# Worked example with crystals of four elements and their minimum direct gaps

For this exercise we took 9 crystals of four elements and calculated their minimum direct gaps with LDA, using CP2K 2026.2. The results are in the table. All structures had been relaxed with r2SCAN+D3(BJ) before we ran the calculations described here. The mean atomic mass depended only on the formula, so it was not part of the calculated results.

```
crystal            mean atomic mass (u)  minimum direct gap (eV)
H15C14SO (P-1)                      7.5                     0.77
AlGa2BP4 (Pmm2)                    37.6                     1.45
AlGa2BAs4 (Pmm2)                   59.6                     0.96
Ti2Sn3Se5S5 (Cm)                   67.1                     0.51
AgBiP2Se6 (R-3)                    85.3                     1.17
Ga3In3Te4Se2 (Cm)                 101.8                     0.45
Sb4Te4SeS (Cm)                    110.8                     0.41
BiSbTe2Se (Pm)                    133.0                     0.25
InBi2SbTe6 (Cm)                   142.0                     0.57
```

- Next we compared the mean atomic mass with the minimum direct gap. Crystals with a higher mean atomic mass mostly had a smaller minimum direct gap, though not in every case.
- The trend did not hold for every pair. AgBiP2Se6 had the higher mean atomic mass (85.3 u against 7.5 u), yet its minimum direct gap (1.17 eV) was larger than that of H15C14SO (0.77 eV).
- Among the crystals, 4 contain tellurium. Their mean minimum direct gap was 0.42 eV, while the others had a mean minimum direct gap of 0.97 eV.
- Looking down the minimum direct gap column, we found the largest value for AlGa2BP4 (1.45 eV) and the smallest for BiSbTe2Se (0.25 eV).